Calculated mean nearest-neighbour distance and formation energy for crystals that contain selenium

We calculated mean nearest-neighbour distance and formation energy for 15 crystals that contain selenium with PBE+D3(BJ), using VASP 6.6.1, and put the results in the table below. The mean atomic mass is fixed by the formula alone and isn't an output of the calculations.

```
crystal             mean atomic mass (u)  mean nearest-neighbour distance (Å)  formation energy (eV/atom)
ReW3Se4S4 (R3m)                     98.5                                 2.45                     -0.6162
Sc2Te2Se (Cm)                       84.8                                 2.83                     -1.2325
HfTeSe (Cm)                        128.4                                 2.73                     -1.0630
Bi2Sb2Te2Se3S (Cm)                 118.6                                 2.88                     -0.2582
ZrHf4Se10 (C2/m)                   106.3                                 2.67                     -1.3390
Os2TeSe3 (P3m1)                    124.2                                 2.53                      0.1728
CuSe (NiAs type)                    71.3                                 2.56                     -0.0626
ZrTeSe (P-3m1)                      99.3                                 2.75                     -1.1098
TaSnSe2S2 (P2/m)                    87.0                                 2.55                     -0.6676
MoSnSeS3 (Pm)                       65.0                                 2.50                     -0.5210
Nb4TeSeS6 (P3m1)                    64.2                                 2.50                     -1.0230
Al2SeS (P-3m1)                      41.2                                 2.38                     -0.7768
Na2Al2Se3S (P3m1)                   46.1                                 2.38                     -0.8694
PdTeSe (P3m1)                      104.3                                 2.61                     -0.3343
VAlSe2S2 (P2/m)                     50.0                                 2.37                     -0.7466
```

Roughly speaking, crystals with a higher mean atomic mass tend to have a larger mean nearest-neighbour distance too. Os2TeSe3 and Sc2Te2Se don't follow the trend. The mean atomic mass of Os2TeSe3 is 124.2 u, that of Sc2Te2Se 84.8 u, yet Os2TeSe3 has the smaller mean nearest-neighbour distance: 2.53 Å against 2.83 Å. Bi2Sb2Te2Se3S has the largest mean nearest-neighbour distance here, 2.88 Å. At the other end is VAlSe2S2, with 2.37 Å.